The mean nearest-neighbour distance and density of 9 crystals of three elements were determined by PBEsol calculations in VASP 6.6.1 and are presented below. The mean atomic mass is not a computed quantity but follows directly from the chemical formula.

| crystal | mean nearest-neighbour distance (Å) | mean atomic mass (u) | density (g/cm³) |
|---|---|---|---|
| LiAgF2 (I-42d) | 1.97 | 38.20 | 5.1 |
| SrVN2 (P2_1/c) | 2.00 | 41.64 | 4.7 |
| ZnPbO3 (R-3) | 2.07 | 64.12 | 8.7 |
| Ba3WO6 (Fm-3m) | 2.22 | 69.18 | 6.7 |
| Ca2TeSe (P4/mmm) | 3.05 | 71.68 | 4.2 |
| Co8Sb3As (P4mm) | 2.45 | 75.97 | 9.4 |
| SnSeS (Cc) | 2.46 | 76.58 | 4.4 |
| Cs3ScBr6 (Fm-3m) | 3.01 | 92.31 | 3.7 |
| AlCuPt (I4mm) | 2.57 | 95.20 | 11.8 |

The largest mean nearest-neighbour distance in the table, 3.05 Å, belongs to Ca2TeSe, and the smallest, 1.97 Å, to LiAgF2. Crystals with a larger mean nearest-neighbour distance tend to have a higher mean atomic mass. This tendency is not without exceptions. Although Ca2TeSe has the larger mean nearest-neighbour distance (3.05 Å against 2.46 Å for SnSeS), its mean atomic mass of 71.68 u is lower than that of SnSeS, 76.58 u.